For 10 silicon-doped crystals, the distance to the site's neighbours and change in volume per atom were calculated in UPET with PET-MAD-S 1.6+D3(BJ), and the table collects the results.

```json
[
  {"crystal": "MoS2", "crystal structure": "P6_3/mmc", "defect": "Si-doped, cell of 24 atoms", "mean distance to neighbours (Å)": 2.4916, "change in volume (%)": -1.05},
  {"crystal": "AlIn3P4", "crystal structure": "P-43m", "defect": "Si-doped, cell of 32 atoms", "mean distance to neighbours (Å)": 2.2887, "change in volume (%)": -0.68},
  {"crystal": "Al5As2P3", "crystal structure": "I-4m2", "defect": "Si-doped, cell of 50 atoms", "mean distance to neighbours (Å)": 2.3676, "change in volume (%)": -0.36},
  {"crystal": "GaAs", "crystal structure": "zinc blende", "defect": "Si-doped, cell of 32 atoms", "mean distance to neighbours (Å)": 2.3665, "change in volume (%)": -0.29},
  {"crystal": "Ga7InAs8", "crystal structure": "Cm", "defect": "Si-doped, cell of 32 atoms", "mean distance to neighbours (Å)": 2.4037, "change in volume (%)": -0.28},
  {"crystal": "Al3Ga2SbAs4", "crystal structure": "R3m", "defect": "Si-doped, cell of 30 atoms", "mean distance to neighbours (Å)": 2.4895, "change in volume (%)": -0.24},
  {"crystal": "Ga2AsP", "crystal structure": "P-4m2", "defect": "Si-doped, cell of 32 atoms", "mean distance to neighbours (Å)": 2.3481, "change in volume (%)": -0.13},
  {"crystal": "Cu3PSe4", "crystal structure": "I-42m", "defect": "Si-doped, cell of 32 atoms", "mean distance to neighbours (Å)": 2.2856, "change in volume (%)": 0.07},
  {"crystal": "SrZn2As2", "crystal structure": "P-3m1", "defect": "Si-doped, cell of 30 atoms", "mean distance to neighbours (Å)": 2.4513, "change in volume (%)": 0.12},
  {"crystal": "In6AsP5", "crystal structure": "Cm", "defect": "Si-doped, cell of 24 atoms", "mean distance to neighbours (Å)": 2.5293, "change in volume (%)": 0.65}
]
```

Across the table, the change in volume per atom gave no clear indication of the distance to the site's neighbours.